# Table of Poisson's ratio, Young's modulus and minimum optical phonon frequency for crystals that contain antimony

For 16 crystals that contain antimony, the table reports the Poisson's ratio, Young's modulus and minimum optical phonon frequency as calculated with PBEsol in VASP.

| crystal | structure | Poisson's ratio | Young's modulus (GPa) | min. optical phonon at Γ (cm⁻¹) |
|---|---|---|---|---|
| Li2TaSbO6 | R-3 | 0.226 | 256 | −65 |
| Ga2SbP | I-42d | 0.244 | 102 | 67 |
| Ga5SbAs4 | Cm | 0.245 | 99 | 53 |
| Al4SbAs3 | R3m | 0.270 | 91 | 46 |
| Al2SbP | P3m1 | 0.279 | 87 | 63 |
| Al2SbAs | Pmn2_1 | 0.271 | 85 | 57 |
| Al2GaSb2As | Imm2 | 0.266 | 81 | 61 |
| GaIn2SbP2 | P3m1 | 0.279 | 81 | 43 |
| Al2In2SbAs3 | Amm2 | 0.285 | 76 | 37 |
| Al3GaSb4 | P-4m2 | 0.268 | 75 | 53 |
| Cu3SbTe4 | P-43m | 0.319 | 58 | 46 |
| TlSbTe2 | R-3m | 0.249 | 55 | 52 |
| TlSbO3 | R-3 | 0.247 | 50 | 55 |
| KSnSb | P6_3mc | 0.257 | 34 | 29 |
| K3Sb | Fm-3m | 0.281 | 19 | 61 |
| CsSbF6 | R-3 | 0.260 | 16 | 54 |

The Young's modulus and the minimum optical phonon frequency show no clear relation in this table. The minimum optical phonon frequency ranges from −65 cm⁻¹ for Li2TaSbO6 to 67 cm⁻¹ for Ga2SbP. Read each negative frequency in the table as an imaginary one. It signals that the structure is unstable in its present form. Calculations of this kind do not show whether all of these crystals can be made. Some of them exist only on paper.